This table collects band gap and volume per atom for 7 crystals that contain nitrogen, all obtained from PBE+D3(BJ) calculations in the unnamed plane-wave code.

| crystal | band gap (eV) | volume per atom (Å³) |
|---|---|---|
| MgH14C2S2N2O10 (P1) | 5.04 | 10.1 |
| B12N11 (Cm) | 0.00 | 9.1 |
| H3C2N (P2_1/c) | 6.73 | 10.2 |
| BN (Cm) | 1.76 | 9.0 |
| PN (Pmmm) | 0.00 | 11.3 |
| Si3N4 (P6_3/m) | 4.33 | 10.4 |
| H4C6NClO2 (P1) | 3.10 | 11.3 |

Sorting by band gap gives no clear ordering of the volume per atom.

Expect the PBE+D3(BJ) band gaps to be lower than measured ones, as is usual for this method.